# Crystals that contain barium: band gap and minimum optical phonon frequency

Listed below are 7 crystals that contain barium together with their band gap and minimum optical phonon frequency. All values were obtained from PBE calculations performed in Quantum ESPRESSO.

| crystal | band gap (eV) | min. optical phonon at Γ (cm⁻¹) |
|---|---|---|
| BaCaHf2O6 (P4/mmm) | 3.71 | -138.56 |
| Ba2SrTi3O9 (Pmm2) | 1.85 | -104.94 |
| BaSi2 (P4_132) | 0.00 | 54.22 |
| BaCd2TeC (P3m1) | 0.00 | 60.15 |
| Ba2TiPbO6 (Amm2) | 0.58 | 71.20 |
| Ba2SnO4 (I4/mmm) | 2.42 | 77.44 |
| BaSrF4 (P4/mmm) | 6.45 | 101.43 |

In this table, the minimum optical phonon frequency and the band gap show no clear relation. Separating the 4 crystals that contain oxygen from the others gives mean values of the minimum optical phonon frequency of -23.71 cm⁻¹ and 71.93 cm⁻¹, respectively.

In the phonon tables, a negative frequency denotes an imaginary frequency, which indicates that the structure is not stable in the form given.